**Crystals of two elements: volume per atom, density and minimum direct gap**

Below are volume per atom, density and minimum direct gap for 8 crystals of two elements, as obtained from calculations with AM05+SOC in VASP.

| crystal | structure | volume per atom (Å³) | density (g/cm³) | minimum direct gap (eV) |
|---|---|---|---|---|
| TiO2 | fluorite | 9.1 | 4.8 | 1.74 |
| CdTe | zinc blende | 34.8 | 5.7 | 0.41 |
| GaN | zinc blende | 11.3 | 6.1 | 1.82 |
| TeO3 | R-3c | 11.8 | 6.2 | 1.34 |
| ZrO2 | fluorite | 10.8 | 6.3 | 3.79 |
| SnO2 | rutile | 12.2 | 6.8 | 0.93 |
| SnO2 | fluorite | 10.9 | 7.6 | 1.56 |
| HfO2 | fluorite | 10.5 | 11.1 | 3.78 |

Of all entries, ZrO2 shows the largest minimum direct gap (3.79 eV) and CdTe the smallest (0.41 eV). The data show a tendency for volume per atom to decrease as minimum direct gap increases: entries with a larger minimum direct gap mostly have a smaller volume per atom. ZrO2 and TiO2 do not follow this tendency. ZrO2 has the larger minimum direct gap (3.79 eV against 1.74 eV), but its volume per atom is larger (10.8 Å³ against 9.1 Å³). Along the series TiO2 1.74 eV, ZrO2 3.79 eV, HfO2 3.78 eV, where one element moves down its group, the minimum direct gap does not change in one direction throughout.